**Comparison of crystals that contain oxygen by minimum direct gaps**

Listed are 12 crystals that contain oxygen together with their minimum direct gaps. The numbers come from calculations with r2SCAN+rVV10, run in VASP 6.6.1. Be aware that the structures were not relaxed with the same method. The relaxation was done earlier with PBEsol. The mean atomic mass is not a calculated result. It follows directly from the chemical formula.

| crystal | minimum direct gap (eV) | mean atomic mass (u) |
|---|---|---|
| LuYBi2O6 (P3m1) | 2.559 | 78 |
| HgGeO3 (C2/m) | 0.225 | 64 |
| Ta2O5 (Cmmm) | 3.258 | 63 |
| SrSn2PbO6 (I-42m) | 2.699 | 63 |
| Ba2ZrSnO6 (P4/mmm) | 4.294 | 58 |
| ZnIn4CdO8 (F-43m) | 1.695 | 55 |
| LuAl2BiO6 (P4/mmm) | 3.272 | 53 |
| Ba2ZrTiO6 (Pmm2) | 3.160 | 51 |
| La2YScO6 (P3m1) | 4.136 | 51 |
| HfIn2SiO7 (Cm) | 3.321 | 50 |
| Zr3HfO8 (P-42m) | 4.786 | 48 |
| RbSO2F (P2_1/m) | 4.548 | 34 |

Of all entries, Zr3HfO8 has the largest minimum direct gap (4.786 eV) and HgGeO3 has the smallest minimum direct gap (0.225 eV). As a rough rule in this set, the larger the minimum direct gap, the lower the mean atomic mass, with some pairs breaking the pattern. A case that breaks the pattern is Ba2ZrSnO6. Its minimum direct gap of 4.294 eV is larger than the 3.160 eV of Ba2ZrTiO6, and yet its mean atomic mass, at 58 u, is higher than the 51 u of Ba2ZrTiO6. A mean minimum direct gap of 4.080 eV is found for the 3 crystals that contain zirconium, against 2.857 eV for the remaining ones.